Table of Fermi velocities for crystals of space group P-6m2

What follows is a table of Fermi velocities for 6 crystals of space group P-6m2, computed with PBEsol+SOC in VASP 6.6.1. The crystal structures themselves had been relaxed beforehand with a different method, PBE. The mean atomic mass column did not need any calculation, since it comes straight from the chemical formula.

```
crystal  mean Fermi velocity (×10⁵ m/s)  mean atomic mass (u)
LaGePb                             5.03                 139.6
LaInGe                             4.75                 108.8
LaCdGe                             3.88                 108.0
LaGaGe                             4.35                  93.8
LaAlGe                             3.69                  79.5
TaNbC2                             5.89                  74.5
```

The Fermi velocity is highest for TaNbC2 (5.89 ×10⁵ m/s) and lowest for LaAlGe (3.69 ×10⁵ m/s). The Fermi velocity does not follow the mean atomic mass in any obvious way in this set.